# Calculated density of states near the Fermi level and work function for sheets that contain niobium

We calculated the density of states near the Fermi level and work function of 7 sheets that contain niobium with vdW-DF-C09, using SIESTA 5.4.2. The results are collected in the table. Structure relaxation had been done in advance, with PBE+D3(BJ).

```
crystal,form,DOS within 0.2 eV of the Fermi level (states/eV per atom),work function (eV)
NbS2,3 layers,0.859,6.19
NbMoS4,2 layers,0.504,6.20
NbWSeS3,2 layers,0.559,5.96
NbSe2,3 layers,0.914,5.76
ScNbSe2S2,single layer,0.171,5.82
NbWMoS6,single layer,0.364,6.00
Nb2CS2,single layer,0.287,5.53
```

The highest density of states near the Fermi level in the table was found for NbSe2, at 0.914 states/eV per atom. The lowest density of states near the Fermi level was that of ScNbSe2S2, at 0.171 states/eV per atom. No clear trend linked the density of states near the Fermi level to the work function in this set of crystals.